### Crystals that contain sulfur: transverse speed of sound and basal-plane phonon-limited electron mobility at 300 K

The table below lists the transverse speed of sound and basal-plane phonon-limited electron mobility at 300 K of 9 crystals that contain sulfur, calculated with PBEsol in Quantum ESPRESSO 7.5. The mobility also draws on other calculations: HSE06 bands from VASP, and GGA electron–phonon couplings from Quantum ESPRESSO.

| crystal | structure | transverse speed of sound (km/s) | basal-plane phonon-limited electron mobility at 300 K (cm²/(V s)) |
|---|---|---|---|
| KYS2 | R-3m | 3.077 | 38.77 |
| LiScS2 | R-3m | 3.786 | 77.65 |
| MgS | wurtzite | 2.921 | 205.39 |
| CdZnS2 | P-4m2 | 2.287 | 405.19 |
| CdS | NiAs type | 1.636 | 469.86 |
| Zn2SeS | P-4m2 | 2.542 | 543.37 |
| Cd2SeS | P-4m2 | 1.756 | 544.03 |
| ZnCdSeS | R3m | 2.071 | 546.35 |
| Cd2SeS | P-6m2 | 1.400 | 686.53 |

The highest basal-plane phonon-limited electron mobility at 300 K in the table was found for Cd2SeS (P-6m2), at 686.53 cm²/(V s). The lowest basal-plane phonon-limited electron mobility at 300 K was that of KYS2, at 38.77 cm²/(V s). The basal-plane phonon-limited electron mobility at 300 K and the transverse speed of sound mostly moved in opposite directions: where the basal-plane phonon-limited electron mobility at 300 K was higher, the transverse speed of sound was usually lower. Comparing ZnCdSeS with CdS gave an exception. ZnCdSeS had a higher basal-plane phonon-limited electron mobility at 300 K, 546.35 cm²/(V s) against 469.86 cm²/(V s), and still a transverse speed of sound that was higher, 2.071 km/s against 1.636 km/s. We split the table into the 4 crystals that contain selenium and the rest. Their mean basal-plane phonon-limited electron mobilities at 300 K were 580.07 cm²/(V s) and 239.37 cm²/(V s).